## Crystals of three elements: effective hole mass and minimum direct gap

Calculated effective hole mass and minimum direct gap for 11 crystals of three elements. Method PBEsol, program CP2K. Relaxation was done separately, with r2SCAN.

| crystal | hole mass (mₑ) | minimum direct gap (eV) |
|---|---|---|
| SnCO4 (P321) | 0.580 | 1.00 |
| HfGeO4 (R-3m) | 0.955 | 2.08 |
| CsBaI3 (Pnma) | 0.971 | 3.50 |
| ScAlO3 (Imma) | 1.227 | 3.45 |
| TiSnO3 (P2_1/m) | 1.336 | 2.14 |
| Nb2SnO6 (P-3m1) | 1.655 | 1.33 |
| WPbO5 (Pm) | 1.915 | 1.40 |
| Y3NbO7 (Cmcm) | 1.956 | 3.00 |
| Zr3GeO8 (Pmmm) | 2.066 | 1.23 |
| Ta2MoO8 (Cmm2) | 2.270 | 1.52 |
| HfSn3O8 (P2) | 2.383 | 2.30 |

Effective hole mass versus minimum direct gap: no discernible pattern.